Log entry: effective electron mass and band gap of crystals that contain germanium

Table of effective electron mass and band gap for 8 crystals that contain germanium. The calculations were done in VASP with SCAN. Structures come from an earlier relaxation with r2SCAN. The mean atomic mass doesn't depend on the calculations at all. It follows from the formula.

| crystal | structure | mean atomic mass (u) | electron mass (mₑ) | band gap (eV) |
|---|---|---|---|---|
| TiGeO4 | R-3m | 30.7 | 3.33 | 4.488 |
| Hf3GeO8 | P312 | 61.3 | 0.68 | 5.064 |
| SiGeO4 | Pmma | 27.5 | 0.53 | 4.688 |
| GeSn3O8 | P312 | 46.4 | 0.46 | 2.756 |
| Ca2GeO4 | Pbam | 31.0 | 0.40 | 3.306 |
| Si4GeSnC6 | Cm | 31.3 | 0.31 | 1.265 |
| ZrHfGe2O8 | Amm2 | 45.2 | 0.29 | 1.503 |
| Ga8GeSnO16 | P-1 | 38.7 | 0.27 | 2.727 |

The band gap runs from 1.265 eV for Si4GeSnC6 up to 5.064 eV for Hf3GeO8. On the whole, crystals with a larger band gap also have a larger effective electron mass, though not every pair follows this. Compare Ga8GeSnO16 with Si4GeSnC6: band gap is 2.727 eV and 1.265 eV, effective electron mass is 0.27 mₑ and 0.31 mₑ. So Ga8GeSnO16 has the larger band gap but the smaller effective electron mass. The 3 crystals that contain tin have a mean band gap of 2.249 eV. For the others the mean is 3.810 eV. Calculations of this kind don't show whether all of these crystals can be made, and some exist only on paper.